Results for point defects in crystals that contain silicon, maximum shift of a host atom and defect formation energy

All 9 point defects in crystals that contain silicon in the table were run with PBEsol in Quantum ESPRESSO 7.5, and the columns give maximum shift of a host atom and defect formation energy.

| crystal | crystal structure | defect | max. shift of a host atom (Å) | defect formation energy (eV) |
|---|---|---|---|---|
| TaNiSi | half-Heusler | Ta vacancy, cell of 23 atoms | 0.1 | -0.544 |
| Si2Ge3Sn | Cm | Si-on-Ge antisite (next to 1 Ge, 1 Si and 2 Sn), cell of 36 atoms | 0.0 | 0.076 |
| Pd2Si | I4/mmm | Si interstitial, +1.5% biaxial strain in the (001) plane, cell of 25 atoms | 0.1 | 1.008 |
| ZrSi2 | Cmcm | Zr vacancy, cell of 29 atoms | 0.2 | 1.586 |
| Zr3W2Si3 | P6_3/mcm | W-on-Zr antisite, cell of 32 atoms | 0.1 | 1.855 |
| Ti5Si3C | P6_3/mcm | C-on-Si antisite, cell of 36 atoms | 0.2 | 2.223 |
| Si3Ge4 | R3m | Si vacancy (site 5 of 6), cell of 41 atoms | 1.0 | 2.490 |
| Si5PbC6 | P3m1 | Si-on-C antisite (site 2 of 6), cell of 36 atoms | 0.3 | 2.781 |
| Si7Ge3 | R3m | Si vacancy (site 4 of 7), cell of 39 atoms | 1.5 | 2.979 |

For the Ta vacancy in TaNiSi the defect formation energy is -0.544 eV, the lowest in the set, whereas the Si vacancy in Si7Ge3 reaches 2.979 eV, the highest. Mostly, the crystals with a larger maximum shift of a host atom also show a higher defect formation energy. Against the tendency, the Ta vacancy in TaNiSi and the Si-on-Ge antisite in Si2Ge3Sn stand the other way round in defect formation energy: the Ta vacancy in TaNiSi has the larger maximum shift of a host atom (0.1 Å vs. 0.0 Å), but a defect formation energy of -0.544 eV, which is lower than 0.076 eV. Energies refer to neutral defects, with atoms exchanged with the pure elements.